### Crystals of four elements: formation energy and effective hole mass

Here we give calculated formation energy and effective hole mass for 12 crystals of four elements. All values come from PBEsol runs in Quantum ESPRESSO.

| crystal | structure | formation energy (eV/atom) | hole mass (mₑ) |
|---|---|---|---|
| TiSi2GeO8 | P3m1 | -2.54 | 1.91 |
| ZrHf2SnO8 | Immm | -3.06 | 1.89 |
| Sr2TiPbO6 | Fm-3m | -2.47 | 1.13 |
| La2MgTiO6 | R-3 | -3.35 | 1.08 |
| ScAl2B2N5 | R3m | -1.02 | 0.79 |
| Na6AgAuO2 | Fm-3m | -0.69 | 0.42 |
| ScGaAsP | R3m | -0.56 | 0.28 |
| Zn4TeSe2S | Cm | -0.61 | 0.24 |
| TlGeI2Br | Cm | -0.63 | 0.21 |
| AlIn2AsP2 | Cm | -0.30 | 0.17 |
| AlGa4As3P2 | R3m | -0.37 | 0.16 |
| CsTlGe2Cl6 | P4/mmm | -1.15 | 0.05 |

Broadly, a larger effective hole mass goes with a lower formation energy in this set. Compare ScGaAsP and CsTlGe2Cl6: ScGaAsP has the larger effective hole mass, 0.28 mₑ against 0.05 mₑ, yet its formation energy of -0.56 eV/atom is higher than the -1.15 eV/atom found for CsTlGe2Cl6. The highest formation energy in the table belongs to AlIn2AsP2 (-0.30 eV/atom), the lowest to La2MgTiO6 (-3.35 eV/atom). For the 3 crystals that contain titanium, the mean formation energy is -2.79 eV/atom, compared with -0.93 eV/atom for all other entries.